For 14 antimony-doped crystals, the table gives the distance to the site's neighbours and density of states near the Fermi level. These values come from calculations with r2SCAN+rVV10, carried out in the unnamed plane-wave code.

```
crystal,crystal structure,defect,mean distance to neighbours (Å),DOS within 0.4 eV of the Fermi level (states/eV per atom)
Ti2Te2C,I4/mmm,"Sb-doped, cell of 25 atoms",2.83,0.64
TaWSe2S2,P3m1,"Sb-doped, cell of 24 atoms",2.76,0.54
TaSe2,R3m,"Sb-doped, cell of 24 atoms",2.80,0.54
HfNi2Si2,I4/mmm,"Sb-doped, cell of 25 atoms",2.45,0.47
PtTe2,CdI2 type,"Sb-doped, cell of 27 atoms",2.91,0.37
Ir5Sn7,I4mm,"Sb-doped, cell of 36 atoms",2.99,0.33
ZrMoSe4,P-6m2,"Sb-doped, cell of 24 atoms",3.03,0.29
Hf2Te3Se,P3m1,"Sb-doped, cell of 24 atoms",2.82,0.28
VWTe2Se2,P-6m2,"Sb-doped, cell of 24 atoms",2.75,0.28
TiPdMoS6,Cm,"Sb-doped, cell of 45 atoms",2.53,0.27
TaW3Se4S4,P3m1,"Sb-doped, cell of 36 atoms",2.71,0.26
NbWS4,P-6m2,"Sb-doped, cell of 24 atoms",2.59,0.22
CoSi2,fluorite,"Sb-doped, cell of 24 atoms",2.65,0.20
Ge3Bi2Te6,R3m,"Sb-doped, cell of 33 atoms",3.14,0.17
```

No crystal in the table exceeds Sb-doped Ti2Te2C in density of states near the Fermi level, which reaches 0.64 states/eV per atom there, and none falls below Sb-doped Ge3Bi2Te6, at 0.17 states/eV per atom. Between the density of states near the Fermi level and the distance to the site's neighbours there is no clear relation in this table. Averaged over the 3 crystals that contain tantalum, the density of states near the Fermi level comes to 0.45 states/eV per atom. For the remaining crystals the mean is 0.32 states/eV per atom.